Electron–phonon coupling constant and c-axis product of resistivity and mean free path in crystals of space group I4/mmm

Calculated with PBEsol in the unnamed code: electron–phonon coupling constant and c-axis product of resistivity and mean free path of 9 crystals of space group I4/mmm. No calculation went into the mean atomic mass. It is taken from the formula.

```
crystal  electron–phonon coupling λ  mean atomic mass (u)  c-axis product of resistivity and mean free path (×10⁻¹⁶ Ω m²)
BaRu2P2                        0.21                    80                                                           28.21
Hf2Cu                          0.29                   140                                                           23.52
ScAg2                          0.14                    87                                                           16.40
TaSi2                          0.28                    79                                                           15.37
CaRu2P2                        0.25                    61                                                           13.51
Ta3Mo2                         0.51                   147                                                            9.11
Ni3Sn                          0.14                    74                                                            6.04
CuRh2                          0.43                    90                                                            5.36
Pd3Pt                          0.40                   129                                                            4.61
```

Mostly, the mean atomic mass is higher in crystals whose electron–phonon coupling constant is larger. Against the trend, CaRu2P2 has a larger electron–phonon coupling constant than ScAg2, 0.25 against 0.14, and a mean atomic mass that is lower, 61 u against 87 u. Likewise, CuRh2 does not follow the rule when set against Hf2Cu. Its electron–phonon coupling constant is larger (0.43 against 0.29), but its mean atomic mass is lower (90 u against 140 u).